**Computed density of states near the Fermi level and maximum atomic spin moment across films with (11-20) faces**

For 10 films with (11-20) faces, we calculated density of states near the Fermi level and maximum atomic spin moment with PBEsol, using VASP. The results are given in the following table.

```
crystal             crystal structure                    film  DOS within 0.2 eV of the Fermi level (states/eV per atom)  max. spin moment of an atom (μB)
VC(11-20)                     WC type                   8.4 Å                                                       0.63                             0.359
Mn2BiAs(11-20)                  P-6m2                   5.7 Å                                                       0.65                             3.368
SrMn2P2(11-20)                  P-3m1                   3.8 Å                                                       0.66                             2.833
Al3Co3Cu3Ir(11-20)                  –  8 Å, Co at the surface                                                       0.74                             1.580
TiMnSb2(11-20)                      –  8 Å, Ti at the surface                                                       0.84                             2.921
FePd(11-20)                      R-3m                   4.0 Å                                                       1.01                             3.006
FeNi(11-20)                   WC type                   6.2 Å                                                       1.05                             2.956
FeCoNi(11-20)                    P3m1                   4.9 Å                                                       1.25                             2.890
CoRu(11-20)                      R-3m                   5.2 Å                                                       1.51                             1.517
NiPd(11-20)                      R-3m                   6.6 Å                                                       1.61                             0.877
```

The maximum atomic spin moment does not follow the density of states near the Fermi level in any evident way for this set of crystals. Among the entries, 3 contain manganese. Their mean maximum atomic spin moment is 3.041 μB, compared with 1.884 μB for the rest.